**Calculated maximum zone-centre phonon frequency without LO shift and band gap for crystals of space group I-4 that contain sulfur**

The table lists maximum zone-centre phonon frequency without LO shift and band gap for 12 crystals of space group I-4 that contain sulfur. All values were calculated with PBEsol in VASP.

| crystal | max. phonon at Γ, no LO shift (cm⁻¹) | band gap (eV) |
|---|---|---|
| MgSO4 | 1111 | 5.7 |
| LiGeBS4 | 670 | 2.5 |
| LiCdPS4 | 544 | 2.7 |
| LaPS4 | 544 | 1.4 |
| AlAgSiS4 | 517 | 2.8 |
| VAlS4 | 479 | 0.6 |
| Al2CuAuS4 | 450 | 1.2 |
| AlAsS4 | 448 | 1.4 |
| LiAl2AgS4 | 435 | 2.7 |
| MoSnS4 | 432 | 0.2 |
| CuAu2PS4 | 432 | 0.3 |
| ZnAg2SnS4 | 332 | 0.4 |

Maximum zone-centre phonon frequency without LO shift and band gap tend to move together. Where the maximum zone-centre phonon frequency without LO shift is higher, the band gap is mostly larger. Not every crystal fits. LiGeBS4 has a higher maximum zone-centre phonon frequency without LO shift than AlAgSiS4 (670 cm⁻¹ against 517 cm⁻¹), but a smaller band gap (2.5 eV against 2.8 eV). Compare the two ends. MgSO4 shows the highest maximum zone-centre phonon frequency without LO shift, 1111 cm⁻¹. ZnAg2SnS4 shows the lowest maximum zone-centre phonon frequency without LO shift, 332 cm⁻¹. LiAl2AgS4 and MoSnS4 have nearly the same maximum zone-centre phonon frequency without LO shift, 435 cm⁻¹ and 432 cm⁻¹. Their band gap differs clearly: 2.7 eV against 0.2 eV.